**Calculated band gap and electron affinity for sheets that contain selenium**

Calculations with PBE+D3(BJ) in GPAW 26.7.0 gave band gap and electron affinity for 7 sheets that contain selenium, as tabulated below.

<table>
<tr><th>crystal</th><th>form</th><th>band gap (eV)</th><th>electron affinity (eV)</th></tr>
<tr><td>ZrSeS</td><td>turned 180°, S over S</td><td>0.546</td><td>5.215</td></tr>
<tr><td>ZrHf3Se8</td><td>single layer</td><td>0.445</td><td>5.031</td></tr>
<tr><td>Bi2Se2S</td><td>parallel, Se over S</td><td>0.518</td><td>5.062</td></tr>
<tr><td>WMo2Se2S4</td><td>single layer</td><td>1.704</td><td>3.894</td></tr>
<tr><td>BiSb3Te5Se</td><td>2 layers</td><td>0.355</td><td>4.399</td></tr>
<tr><td>HgSnSe2</td><td>2 layers</td><td>0.842</td><td>4.582</td></tr>
<tr><td>ZrHf2Se3S3</td><td>3 layers</td><td>0.508</td><td>5.188</td></tr>
</table>

Band gap is largest for WMo2Se2S4 (1.704 eV) and smallest for BiSb3Te5Se (0.355 eV). Across these crystals, electron affinity and band gap vary without a clear connection.